We calculated the band gap and mean nearest-neighbour distance of 10 sheets that contain germanium. The method was PBE. The calculations ran in Quantum ESPRESSO.

| crystal | band gap (eV) | mean nearest-neighbour distance (Å) |
|---|---|---|
| GePbTeC | 0.00 | 2.288 |
| GeSnBrN | 0.87 | 2.224 |
| VRhGe2Te6 | 0.00 | 2.617 |
| Ge2SnSeS5 | 0.81 | 2.471 |
| GeSn2SeS5 | 1.10 | 2.500 |
| VRhGeSnTe6 | 0.00 | 2.679 |
| SrGeO2 | 2.31 | 2.021 |
| Sc2GeTe3Se | 0.00 | 2.821 |
| Ge3SnBr2N2 | 0.86 | 2.201 |
| GeSn3Br2N2 | 0.78 | 2.307 |

Take the 4 crystals that contain tellurium. Their band gaps average 0.00 eV. The remaining crystals average 1.12 eV. The band gap and the mean nearest-neighbour distance tend to move in opposite directions. There may be exceptions. The tendency does not hold for GeSn2SeS5 and GePbTeC. The band gap of GeSn2SeS5 is 1.10 eV, that of GePbTeC is 0.00 eV. The mean nearest-neighbour distance of GeSn2SeS5 is 2.500 Å, that of GePbTeC is 2.288 Å, so it is larger for GeSn2SeS5.